### A table of crystals of space group P-6m2 that contain nitrogen with their formation energy, volume per atom and density

Below are 7 crystals of space group P-6m2 that contain nitrogen. Their formation energy, volume per atom and density come from r2SCAN calculations carried out in VASP 6.6.1.

| crystal | formation energy (eV/atom) | volume per atom (Å³) | density (g/cm³) |
|---|---|---|---|
| La2TiS2N2 | -1.472 | 19.07 | 5.2 |
| Sc5GaN6 | -1.775 | 13.11 | 4.0 |
| CdSiN2 | 0.668 | 12.87 | 5.4 |
| Zr3HfN4 | -1.953 | 11.93 | 8.8 |
| Zr5MoN6 | -1.616 | 11.70 | 7.5 |
| TiW2N3 | -0.832 | 10.06 | 12.6 |
| TiMo2N3 | -0.948 | 9.96 | 7.8 |

Crystals with a higher density mostly have a smaller volume per atom. La2TiS2N2 and Sc5GaN6 go against this tendency: La2TiS2N2 has the higher density (5.2 g/cm³ against 4.0 g/cm³), yet its volume per atom, 19.07 Å³, is larger than that of Sc5GaN6, 13.11 Å³. Heavier atoms make La2TiS2N2 denser than Sc5GaN6. The mean atomic mass is 59.7 u for La2TiS2N2 and 31.5 u for Sc5GaN6, and this more than offsets the larger volume per atom of La2TiS2N2. The density ranges from 4.0 g/cm³ for Sc5GaN6 to 12.6 g/cm³ for TiW2N3.